This table covers 19 crystals that contain tantalum and gives density, mean nearest-neighbour distance and net spin moment per atom for each. The values come from r2SCAN calculations run in GPAW 26.7.0.

| crystal | structure | density (g/cm³) | mean nearest-neighbour distance (Å) | net moment per atom (μB) |
|---|---|---|---|---|
| TaCo | CsCl type | 13.683 | 2.6641 | 0.00 |
| TaRuPb2O6 | P4/mmm | 10.191 | 2.1242 | 0.10 |
| Ta2CuO6 | P4_2/mnm | 8.421 | 1.9862 | 0.11 |
| HfTiTaO6 | Imm2 | 9.106 | 2.1084 | 0.11 |
| Ta2CuO6 | Cmmm | 8.348 | 1.9484 | 0.11 |
| TaIr2MoSi2 | Pmn2_1 | 13.700 | 2.4513 | 0.15 |
| TiTaO4 | P-42_1m | 7.150 | 1.9717 | 0.17 |
| Ta2NiO6 | Cmmm | 8.410 | 1.9494 | 0.22 |
| TaCrWN3 | P3m1 | 12.587 | 2.1155 | 0.33 |
| TaVO4 | I4_1md | 7.378 | 1.9654 | 0.33 |
| TaCrN2 | P3m1 | 9.175 | 1.9299 | 0.37 |
| TaNb2Cr3N6 | P31m | 7.095 | 1.9317 | 0.38 |
| TiTaCoRu | P4mm | 11.047 | 2.6460 | 0.45 |
| Ba2TaFeO6 | P4/mmm | 7.438 | 2.1502 | 0.48 |
| TaCo | WC type | 13.582 | 2.6540 | 0.72 |
| TaAlCo6 | P-6m2 | 9.939 | 2.4897 | 0.83 |
| TaFeO4 | Cmcm | 6.391 | 1.8662 | 0.83 |
| TaVFe2O8 | Amm2 | 5.244 | 1.8023 | 0.83 |
| TaFe3 | Fm-3m | 11.066 | 2.5704 | 1.46 |

In this table the density neither rises nor falls with the net spin moment per atom in any clear way.